Below are 12 crystals that contain silver, each with its maximum zone-centre phonon frequency without LO shift and volume per atom as calculated with PBEsol in the unnamed code.

| crystal | structure | max. phonon at Γ, no LO shift (cm⁻¹) | volume per atom (Å³) |
|---|---|---|---|
| Cs5AgTe3 | P-62m | 131.61 | 52.331 |
| InCuAgPd | F-43m | 176.31 | 15.669 |
| Ag3Pt | Pmmm | 186.05 | 16.110 |
| TlCd2AgSe4 | I-42m | 187.98 | 28.269 |
| AgPdSnSb | P3m1 | 193.75 | 21.409 |
| TiIn2Ag | P3m1 | 224.09 | 20.183 |
| Zn2Ag | I4/mcm | 244.09 | 16.469 |
| MgAg2SnTe4 | I-42m | 246.27 | 32.694 |
| AlAgRhRu | F-43m | 271.79 | 14.224 |
| LiAg3 | Cu3Au type | 309.73 | 15.961 |
| AgSi2P3 | Imm2 | 516.66 | 19.089 |
| AgHgN | P-6m2 | 597.41 | 18.421 |

Cs5AgTe3 has the largest volume per atom in the table, at 52.331 Å³, and AlAgRhRu the smallest, at 14.224 Å³. The volume per atom does not follow the maximum zone-centre phonon frequency without LO shift in any clear way here.